The table below lists the shear modulus and longitudinal speed of sound of 18 crystals of space group P3m1 that contain selenium, calculated with Stillinger-Weber in LAMMPS. The mean atomic mass is not a calculated quantity but follows directly from the chemical formula.

```
crystal       shear modulus (GPa)  mean atomic mass (u)  longitudinal speed of sound (km/s)
Zn6TeSeS4                    35.3                 60.59                               5.665
Zn6Cd2SeS7                   32.9                 57.53                               5.300
Zn4SeS3                      28.5                 54.58                               5.261
Zn5CdSe2S4                   33.7                 60.46                               5.198
Cd4SeS3                      38.6                 78.10                               4.667
Cd6TeSeS4                    34.0                 84.11                               4.414
Cd3HgSeS3                    34.1                 89.12                               4.287
Cd4Se3S                      33.5                 89.83                               4.251
Cd2HgSeS2                    31.9                 94.75                               4.085
Zn6Te5Se                     23.4                 92.44                               4.007
Cd4TeSe3                     26.9                101.77                               3.838
ZnCd3Te2Se2                  24.2                101.97                               3.765
Cd8Te4Se3S                   24.8                104.92                               3.753
Cd3HgTe2SeS                  22.9                113.01                               3.532
Hg4SeS3                      22.7                122.19                               3.461
Hg3SeS2                      22.2                124.14                               3.410
Zn3Hg3Te5Se                  17.4                126.24                               3.200
Zn3Hg3Te4Se2                 16.2                122.19                               3.154
```

- In general, a higher shear modulus is accompanied by a higher longitudinal speed of sound.
- An exception is Cd3HgSeS3: its shear modulus (34.1 GPa) is higher than that of Zn6Cd2SeS7 (32.9 GPa), yet its longitudinal speed of sound (4.287 km/s) is lower than that of Zn6Cd2SeS7 (5.300 km/s).
- The series Zn4SeS3 28.5 GPa, Cd4SeS3 38.6 GPa, Hg4SeS3 22.7 GPa shows no monotonic trend in the shear modulus down the group.

These results do not imply that all of the crystals can be prepared. Calculations of this kind are silent on that question, and some of the structures are hypothetical.